The following 19 crystals of two elements were calculated with r2SCAN in VASP 6.6.1, and the table gives their mean nearest-neighbour distance and Debye temperature.

| crystal | mean nearest-neighbour distance (Å) | elastic Debye temperature (K) |
|---|---|---|
| GeC3 (P-4m2) | 1.72 | 1085.9 |
| RuO2 (Pa-3) | 1.98 | 719.8 |
| TiN (zinc blende) | 1.98 | 673.3 |
| AlN (rock salt) | 2.02 | 1243.5 |
| NiO (R-3m) | 2.08 | 613.8 |
| BeS2 (Cccm) | 2.09 | 324.9 |
| InN (zinc blende) | 2.17 | 376.9 |
| CrSi2 (P6_422) | 2.45 | 848.0 |
| TiSi (Pnma) | 2.48 | 671.1 |
| CeO (rock salt) | 2.48 | 421.9 |
| NiRu (P4/mmm) | 2.57 | 486.8 |
| InAs (Pa-3) | 2.62 | 253.2 |
| TiOs (CsCl type) | 2.67 | 445.0 |
| PtSb2 (Pa-3) | 2.70 | 299.3 |
| ScRu (CsCl type) | 2.77 | 363.8 |
| NbMo (CsCl type) | 2.80 | 378.6 |
| Zr3Pd5 (P4/mmm) | 2.80 | 294.8 |
| Pt3Pb (Cu3Au type) | 2.90 | 203.8 |
| La3Sn (Cu3Au type) | 3.57 | 194.1 |

A larger mean nearest-neighbour distance mostly goes with a lower Debye temperature in this set. NiRu and BeS2 do not follow this tendency. NiRu has the larger mean nearest-neighbour distance (2.57 Å against 2.09 Å), but its Debye temperature (486.8 K) is higher than that of BeS2 (324.9 K). The highest Debye temperature in the table belongs to AlN (1243.5 K), the lowest to La3Sn (194.1 K).